# Table of degree of spin polarisation near the Fermi level, maximum atomic spin moment and density of states near the Fermi level for crystals of space group P6_3/mmc

This table collects calculated degree of spin polarisation near the Fermi level, maximum atomic spin moment and density of states near the Fermi level for 6 crystals of space group P6_3/mmc, obtained with LDA in CP2K 2026.2. The crystal structures were relaxed beforehand with a different method, PBEsol. The mean atomic mass is not a calculated result but follows from the formula.

| crystal | degree of spin polarisation (%) | max. spin moment of an atom (μB) | mean atomic mass (u) | DOS within 0.2 eV of the Fermi level (states/eV per atom) |
|---|---|---|---|---|
| MnInO3 | 22.75 | 3.752 | 43.6 | 0.18 |
| MnNiSi | 8.54 | 2.547 | 47.2 | 0.58 |
| Fe2Ge | 40.12 | 2.478 | 61.4 | 0.95 |
| CrGe | 58.66 | 2.282 | 62.3 | 0.45 |
| Fe2Si | 44.28 | 2.235 | 46.6 | 0.89 |
| Co3Si | 62.12 | 0.989 | 51.2 | 1.42 |

Of all entries, MnInO3 has the largest maximum atomic spin moment, 3.752 μB, and Co3Si the smallest, 0.989 μB. Where the maximum atomic spin moment is larger, the degree of spin polarisation near the Fermi level is usually lower. MnInO3 has a larger maximum atomic spin moment than MnNiSi (3.752 μB against 2.547 μB), yet its degree of spin polarisation near the Fermi level is higher: 22.75 % against 8.54 %. A mean maximum atomic spin moment of 1.924 μB holds for the 3 crystals that contain silicon, and a mean of 2.837 μB for all others.